## Table of minimum optical phonon frequency and lattice parameter c for crystals of space group R-3m that contain carbon

This table covers 10 crystals of space group R-3m that contain carbon. Its columns hold the minimum optical phonon frequency and lattice parameter c, which we obtain from PBEsol calculations in GPAW.

| crystal | min. optical phonon at Γ (cm⁻¹) | c (Å) |
|---|---|---|
| GeC | 129.68 | 16.39 |
| YTaC2 | 145.76 | 16.61 |
| HfNbC2 | 153.92 | 15.72 |
| YHfC2 | 158.64 | 16.85 |
| HfTiC2 | 205.89 | 15.43 |
| ScNbC2 | 210.42 | 15.76 |
| TiVC2 | 235.22 | 14.61 |
| Ti2CO | 247.61 | 15.03 |
| CaCN2 | 250.79 | 14.77 |
| MgCN2 | 258.22 | 14.15 |

MgCN2 has the highest minimum optical phonon frequency in the table, 258.22 cm⁻¹, and GeC has the lowest minimum optical phonon frequency, 129.68 cm⁻¹. Where the lattice parameter c is larger, the minimum optical phonon frequency tends to be lower. The tendency fails for YHfC2 against GeC: the lattice parameter c of YHfC2 is larger (16.85 Å versus 16.39 Å), and still its minimum optical phonon frequency is higher (158.64 cm⁻¹ versus 129.68 cm⁻¹). If we take the 3 crystals that contain titanium, their minimum optical phonon frequency averages 229.57 cm⁻¹. The rest average 186.78 cm⁻¹. HfNbC2 and ScNbC2 have nearly the same lattice parameter c, 15.72 Å and 15.76 Å, yet their minimum optical phonon frequency differs clearly: 153.92 cm⁻¹ against 210.42 cm⁻¹.